### Computed band gaps across crystals of space group Cmc2_1

We report the band gaps of 9 crystals of space group Cmc2_1. The values were obtained from PBE calculations in GPAW. All structures were first relaxed with PBEsol, a method other than the one used here. The calculations do not provide the mean atomic mass. It is obtained from the formula of each crystal.

| crystal | band gap (eV) | mean atomic mass (u) |
|---|---|---|
| Li2GeO3 | 3.8 | 22 |
| Sr2Nb2O7 | 2.7 | 43 |
| MnS | 1.2 | 43 |
| KYCdAs2 | 0.7 | 78 |
| K2Se3 | 0.7 | 63 |
| GeSnS2 | 0.6 | 64 |
| GePb3C2 | 0.0 | 120 |
| Ga2InSb3 | 0.0 | 103 |
| MoP2 | 0.0 | 53 |

Crystals with a larger band gap tend to have a lower mean atomic mass. KYCdAs2 and MoP2 run against this tendency. KYCdAs2 has the larger band gap of the two (0.7 eV against 0.0 eV), yet its mean atomic mass is higher (78 u against 53 u).